Here we compare 13 crystals with the Heusler structure in terms of their lattice parameter a, density and formation energy. The values were computed with SevenNet-0, using SevenNet.

| crystal | a (Å) | density (g/cm³) | formation energy (eV/atom) |
|---|---|---|---|
| BeAgPt2 | 6.188 | 14.22 | −0.112 |
| VBeFe2 | 5.501 | 6.85 | −0.298 |
| ZnFeCo2 | 5.726 | 8.46 | −0.097 |
| NbWMo2 | 6.414 | 11.80 | −0.174 |
| MgNi2Sn | 6.155 | 7.42 | −0.281 |
| Co2CuSn | 5.946 | 9.48 | 0.045 |
| MnAu2Sn | 6.733 | 12.35 | −0.017 |
| Mn2AlW | 5.906 | 10.34 | −0.284 |
| FeNi2Ir | 5.738 | 12.85 | 0.004 |
| TiBeCo2 | 5.592 | 6.64 | −0.471 |
| NbIrRu2 | 6.196 | 13.60 | −0.252 |
| TiMnCo2 | 5.854 | 7.30 | −0.314 |
| CrFe2Si | 5.574 | 7.36 | −0.381 |

The density and the formation energy broadly go together: where the density is higher, the formation energy is usually higher as well. The tendency breaks down for NbIrRu2 and Co2CuSn: NbIrRu2 has the higher density of the two (13.60 g/cm³ against 9.48 g/cm³), yet its formation energy (−0.252 eV/atom) is lower than that of Co2CuSn (0.045 eV/atom). A useful split is between the 3 crystals that contain tin and the others. The mean formation energy is −0.084 eV/atom for the former and −0.238 eV/atom for the latter.